The table below covers 6 films that contain antimony and gives the electron affinity and ionisation energy of each. PBEsol calculations in Quantum ESPRESSO supply every value.

| crystal | crystal structure | film | electron affinity (eV) | ionisation energy (eV) |
|---|---|---|---|---|
| Sb4Te3Se3(010) | C2/m | 8.3 Å | 4.157 | 4.8 |
| Al2SbP(11-20) | P3m1 | 6.1 Å | 4.646 | 5.1 |
| AlGa3SbAs3(010) | Cm | 10.2 Å | 4.329 | 4.9 |
| Al2GaInSb2P2(010) | Cm | 10.4 Å | 3.975 | 4.7 |
| InSb(11-20) | wurtzite | 9.2 Å | 3.784 | 4.8 |
| Al2Ga3Sb4As(010) | Cm | 8.6 Å | 4.096 | 4.8 |

Crystals with a higher ionisation energy mostly have a larger electron affinity as well. The tendency does not hold for InSb(11-20) and Al2GaInSb2P2(010). Although InSb(11-20) has a higher ionisation energy (4.8 eV, against 4.7 eV for Al2GaInSb2P2(010)), its electron affinity of 3.784 eV is smaller than the 3.975 eV of Al2GaInSb2P2(010). InSb(11-20) shows the smallest electron affinity (3.784 eV), while Al2SbP(11-20) shows the largest (4.646 eV).